For 15 crystals of three elements, density, mean nearest-neighbour distance and formation energy were calculated with SevenNet-0+D3(BJ) in SevenNet and are tabulated below.

```
crystal   structure  density (g/cm³)  mean nearest-neighbour distance (Å)  formation energy (eV/atom)
Cs2PtI6       Fm-3m              5.6                               2.9938                       -1.15
Rb2PtI6       Fm-3m              5.5                               2.9748                       -1.12
In4Se3S3       P2/m              5.5                               2.6139                       -0.59
Hg2ICl         I4mm              7.4                               2.5851                       -0.56
Y2InN3         Immm              6.6                               2.3978                       -1.23
GaInO3          R3m              6.6                               2.0042                       -1.83
AlAuF4         Cmmm              5.8                               1.9164                       -2.28
HfTiO4           Cm              6.0                               1.9132                       -3.31
Al5Ga3N8         P1              4.4                               1.8964                       -1.21
AgReO4       I4_1/a              6.9                               1.8916                       -1.29
SiPbO4         Cmmm              7.6                               1.8564                       -1.63
Si3SnO8        Cmmm              5.1                               1.8120                       -2.42
LiPO2          P3m1              2.5                               1.8002                       -1.59
Si3GeO8          P2              4.9                               1.7784                       -2.45
HfSiO4        F-43m              3.2                               1.6804                       -3.08
```

- Among these crystals, Hg2ICl shows the highest formation energy and HfTiO4 the lowest, with -0.56 eV/atom and -3.31 eV/atom.
- Formation energy and mean nearest-neighbour distance tend to increase together across the table.
- Counter to this, the mean nearest-neighbour distance of LiPO2 (1.8002 Å) is smaller than that of HfTiO4 (1.9132 Å), although LiPO2 has the higher formation energy (-1.59 eV/atom against -3.31 eV/atom).
- Likewise, the higher formation energy of Hg2ICl relative to Cs2PtI6 (-0.56 eV/atom vs. -1.15 eV/atom) coincides with a smaller mean nearest-neighbour distance (2.5851 Å vs. 2.9938 Å).
- The 8 crystals that contain oxygen have a mean formation energy of -2.20 eV/atom, against -1.16 eV/atom for the rest.